**Crystals of space group P6_3/mmc that contain nitrogen: calculated band gaps**

The table below collects the calculated band gaps of 6 crystals of space group P6_3/mmc that contain nitrogen, obtained with PBEsol in FLEUR MaX-R8.1. Structural relaxation preceded these calculations and was done with LDA. Only the mean atomic mass was not calculated, since it follows directly from the formula.

| crystal | band gap (eV) | mean atomic mass (u) |
|---|---|---|
| MgMoN2 | 0.83 | 37.07 |
| Zr2SN2 | 0.53 | 48.50 |
| ScN | 0.29 | 29.48 |
| TiMoN2 | 0.00 | 42.96 |
| MnMoN2 | 0.00 | 44.73 |
| VMoN2 | 0.00 | 43.73 |

Within this set, knowing the band gap gives no clear indication of the mean atomic mass. Band gaps from PBEsol usually come out smaller than measured values.